For 8 films that contain tin, PBE calculations in GPAW yield the electron affinity and band gap shown in the table. A prior PBEsol relaxation fixes the structures used here.

```
crystal,crystal structure,film,electron affinity (eV),band gap (eV)
SnS(010),Pnma,4.0 Å,3.9,1.2
Sn2PbTe2Se(11-20),P3m1,6.6 Å,3.8,0.4
TiSnO4(010),Cmmm,6.7 Å,5.1,2.4
Ge3Sn2Te3Se2(010),Cm,4.2 Å,3.7,0.6
SiGe2Sn(11-20),R3m,"8.2 Å, H-capped",3.5,1.1
SnO2(10-10),P3_121,10.6 Å,6.3,1.3
ZnSnP2(110),I-42d,8.0 Å,4.4,0.7
MgSnO3(11-20),R-3,7.9 Å,5.5,1.3
```

- Crystals with a larger electron affinity mostly have a larger band gap as well.
- The trend fails for Sn2PbTe2Se(11-20) against SiGe2Sn(11-20): Sn2PbTe2Se(11-20) leads in electron affinity (3.8 eV against 3.5 eV), but its band gap is smaller (0.4 eV against 1.1 eV).
- Averaged over the 3 crystals that contain oxygen, the band gap is 1.7 eV. The other crystals average 0.8 eV.
- At 2.4 eV, the band gap of TiSnO4(010) is the largest in the set. Sn2PbTe2Se(11-20) has the smallest, 0.4 eV.